### Calculated band gap and density of crystals that contain cadmium

The following table gives the band gap and density of 16 crystals that contain cadmium. Every value in it was calculated with PBEsol in the unnamed code.

| crystal | band gap (eV) | density (g/cm³) |
|---|---|---|
| CaMg2ZnCd2Se6 (Cm) | 1.453 | 4.3 |
| Zr2CdPbS6 (Pmm2) | 0.568 | 4.5 |
| MgCdSe2 (P-4m2) | 1.422 | 4.5 |
| MgCdTe2 (R3m) | 1.279 | 4.8 |
| CdAsP (I2_12_12_1) | 0.486 | 5.2 |
| ZnBe2CdTeSe3 (Cm) | 1.619 | 5.3 |
| ZnBe2CdTe2Se2 (Cm) | 1.325 | 5.4 |
| Cd2Pb2TeS3 (R3m) | 0.705 | 5.6 |
| MgCdSe2 (P-3m1) | 0.696 | 5.7 |
| Zn2Cd3S5 (I4/mmm) | 0.000 | 5.7 |
| CdCu2SnTe4 (I-42m) | 0.000 | 6.1 |
| CdSnSbCl (Pmmn) | 0.000 | 6.2 |
| CdO (P4_2/mnm) | 0.000 | 6.3 |
| ZnCd (CsCl type) | 0.000 | 8.3 |
| Zn5Cd2Ni5 (P-3m1) | 0.000 | 8.4 |
| Th4CdCu (I422) | 0.000 | 11.6 |

On the whole, crystals with a larger band gap have a lower density, though the rule is not strict. Not every pair fits. For ZnBe2CdTe2Se2 and Zr2CdPbS6 the band gap is 1.325 eV and 0.568 eV, the density 5.4 g/cm³ and 4.5 g/cm³, so ZnBe2CdTe2Se2 has the higher density in spite of its larger band gap. Here is another case that does not fit. Compared with CdAsP, Cd2Pb2TeS3 has the larger band gap, 0.705 eV against 0.486 eV, and still its density is higher: 5.6 g/cm³ as opposed to 5.2 g/cm³. Splitting the table into the 4 crystals that contain magnesium and the rest, I find mean values of density of 4.8 g/cm³ and 6.5 g/cm³. If we sort the table by density, CaMg2ZnCd2Se6 comes at one end with 4.3 g/cm³ and Th4CdCu at the other with 11.6 g/cm³. Calculations with PBEsol usually underestimate band gaps compared with measurement.